Sheets that contain selenium compared by ionisation energy, electron affinity and minimum direct gap

Using WC in PySCF, ionisation energy, electron affinity and minimum direct gap were calculated for 6 sheets that contain selenium, and the table gives the results. The crystal structures were relaxed beforehand with another method, PBE+D3(BJ).

| crystal | form | ionisation energy (eV) | electron affinity (eV) | minimum direct gap (eV) |
|---|---|---|---|---|
| WSe2 | 3 layers | 4.83 | 3.79 | 1.605 |
| PtSnSe4 | 2 layers | 5.26 | 4.63 | 0.899 |
| PtSe2 | parallel, Se over Se | 5.29 | 4.51 | 0.978 |
| MoSe2 | single layer | 5.37 | 3.80 | 1.571 |
| HfSe2 | 4 layers | 5.61 | 5.19 | 1.378 |
| TiSe2 | parallel, Se over Se | 5.97 | 5.73 | 0.678 |

WSe2 shows the largest minimum direct gap here (1.605 eV), TiSe2 the smallest (0.678 eV). In most cases, the minimum direct gap is smaller where the electron affinity is larger. Compare HfSe2 with PtSnSe4: HfSe2 has the larger electron affinity, 5.19 eV against 4.63 eV, and still its minimum direct gap (1.378 eV) is larger than that of PtSnSe4 (0.899 eV).